## A table of crystals of two elements with their density, mean nearest-neighbour distance, minimum optical phonon frequency and maximum zone-centre phonon frequency without LO shift

The values in the table were not taken from experiment but calculated with PET-OMat-S in UPET: they gave the density, mean nearest-neighbour distance, minimum optical phonon frequency and maximum zone-centre phonon frequency without LO shift of 10 crystals of two elements.

\begin{tabular}{lrrrr}
\hline
crystal & density (g/cm³) & mean nearest-neighbour distance (Å) & min. optical phonon at Γ (cm⁻¹) & max. phonon at Γ, no LO shift (cm⁻¹) \\
\hline
MnAl3 (Cu3Au type) & 3.9 & 2.74 & 200 & 356.8 \\
MgZr (R-3m) & 4.2 & 3.09 & 117 & 245.9 \\
VSi2 (I4/mmm) & 4.6 & 2.57 & 285 & 392.2 \\
Al4Pt (Ccce) & 5.6 & 2.54 & -37 & 338.8 \\
ZrO2 (fluorite) & 6.1 & 2.22 & 224 & 545.2 \\
Ga2O3 (R-3c) & 6.2 & 1.95 & 136 & 643.5 \\
TiGa3 (Cu3Au type) & 6.7 & 2.83 & 135 & 235.0 \\
PdSb4 (Ccce) & 7.8 & 2.84 & 41 & 117.3 \\
MnZn3 (Cu3Au type) & 8.1 & 2.63 & 157 & 253.5 \\
CuAg (P3m1) & 9.5 & 2.63 & 51 & 220.7 \\
\hline
\end{tabular}

The highest minimum optical phonon frequency in the table belonged to VSi2, at 285 cm⁻¹, while Al4Pt had the lowest minimum optical phonon frequency, at −37 cm⁻¹. The table showed a tendency for the minimum optical phonon frequency to be higher in crystals whose maximum zone-centre phonon frequency without LO shift was higher. Comparing Al4Pt with TiGa3 gave a counterexample. The maximum zone-centre phonon frequency without LO shift of Al4Pt, 338.8 cm⁻¹, was higher than that of TiGa3, 235.0 cm⁻¹, whereas its minimum optical phonon frequency, −37 cm⁻¹, was lower than the 135 cm⁻¹ found for TiGa3. The negative entries in the table were imaginary frequencies written as negative numbers. They showed that the structure was not stable in this form.